For 10 crystals that contain zirconium, the mean nearest-neighbour distance and minimum optical phonon frequency were computed with vdW-DF-cx in SIESTA 5.4.2. The table shows them.

\begin{tabular}{lrrr}
\hline
crystal & structure & mean nearest-neighbour distance (Å) & min. optical phonon at Γ (cm⁻¹) \\
\hline
Zr2CN & P4/mmm & 2.31 & 219 \\
ZrNbCN & P4/mmm & 2.25 & 205 \\
ZrS2 & CdI2 type & 2.56 & 156 \\
ZrS2 & fluorite & 2.69 & 152 \\
Zr2Ni & I4/mcm & 2.68 & 126 \\
ZrVSi2 & Immm & 2.57 & 97 \\
ZrNi2 & cubic Laves & 2.57 & 86 \\
ZrTa2 & cubic Laves & 2.92 & 62 \\
ZrZnCu2Se4 & I-42m & 2.46 & 36 \\
ZrGeO4 & P-4m2 & 1.97 & -42 \\
\hline
\end{tabular}

For this set, the minimum optical phonon frequency and the mean nearest-neighbour distance appear unrelated. Of the crystals in the table, Zr2CN has the highest minimum optical phonon frequency, 219 cm⁻¹, and ZrGeO4 the lowest minimum optical phonon frequency, -42 cm⁻¹.

A negative entry among the phonon frequencies is how the table marks an imaginary frequency, and it means the structure is not stable as given.